**Crystals that contain nickel: elastic constant C33, elastic constant C12 and longitudinal speed of sound**

This covers 13 crystals that contain nickel. For each one the table gives elastic constant C33, elastic constant C12 and longitudinal speed of sound, calculated with PBEsol in the unnamed plane-wave code.

| crystal | C33 (GPa) | C12 (GPa) | longitudinal speed of sound (km/s) |
|---|---|---|---|
| ZnNiGe2 (P-3m1) | 196.51 | 92.5 | 4.631 |
| In2Ni3Ag (P6/mmm) | 222.88 | 111.9 | 4.482 |
| TiAlNiRh (P4mm) | 237.47 | 137.1 | 6.053 |
| In2CoNi (P4/mmm) | 188.84 | 121.4 | 4.699 |
| Ni3SO6 (R3) | 236.74 | 151.4 | 6.925 |
| NiAuSnSb (P3m1) | 183.82 | 86.7 | 3.887 |
| NbNi4P2 (P4_2/mnm) | 346.71 | 164.5 | 6.755 |
| Y2Ni3S2 (R-3m) | 138.68 | 65.2 | 4.963 |
| MnCo5Ni2 (I4/mmm) | 282.43 | 77.0 | 6.287 |
| Al5Ni2PtRu2 (P4/mmm) | 318.64 | 168.5 | 6.121 |
| InNi2Cu (P4/mmm) | 214.99 | 122.5 | 5.206 |
| NiRu5 (P-6m2) | 606.10 | 203.9 | 6.776 |
| TaNiSi4 (R-3m) | 337.55 | 128.0 | 6.243 |

For elastic constant C12, NiRu5 is at the top with 203.9 GPa. Y2Ni3S2 is at the bottom with 65.2 GPa. Crystals with a higher elastic constant C33 mostly have a higher elastic constant C12 as well. It's a tendency, not a rule. The trend breaks for MnCo5Ni2 and In2CoNi. Their elastic constants C33 are 282.43 GPa and 188.84 GPa, their elastic constants C12 77.0 GPa and 121.4 GPa. So MnCo5Ni2 has the higher elastic constant C33 but a lower elastic constant C12. TaNiSi4 does not follow the tendency either, compared with Ni3SO6. Its elastic constant C33 is higher, at 337.55 GPa against 236.74 GPa. Its elastic constant C12 is lower, though, at 128.0 GPa against 151.4 GPa. One caveat: some of these crystals exist only on paper. Whether all of them can be made is not shown by these calculations.